Using Quantum ESPRESSO at the LDA level, we have calculated the ionisation energy and minimum direct gap of 7 films that contain chlorine. The results are collected in the table below. The geometries used here were obtained from earlier relaxations with r2SCAN.

```
crystal,crystal structure,film,ionisation energy (eV),minimum direct gap (eV)
KClO3(010),P2_1/m,16.8 Å,6.971,5.113
BaCl2(010),Pnma,9.4 Å,6.876,4.812
CsClO3(11-20),R3m,6.3 Å,6.567,5.401
SrCl2(110),fluorite,22.0 Å,6.372,4.374
CsICl2(10-10),R-3m,7.2 Å,6.077,2.060
AgCl(001),rock salt,10.9 Å,5.863,2.019
Li2HCl(11-20),R-3m,8.3 Å,5.387,3.305
```

The highest ionisation energy in the table belongs to KClO3(010) (6.971 eV), and the lowest to Li2HCl(11-20) (5.387 eV). A larger minimum direct gap is, for the most part, accompanied by a higher ionisation energy. CsClO3(11-20) and KClO3(010) run counter to this tendency. The minimum direct gap of CsClO3(11-20) (5.401 eV) exceeds that of KClO3(010) (5.113 eV), whereas the ionisation energy of CsClO3(11-20) (6.567 eV) is lower than that of KClO3(010) (6.971 eV).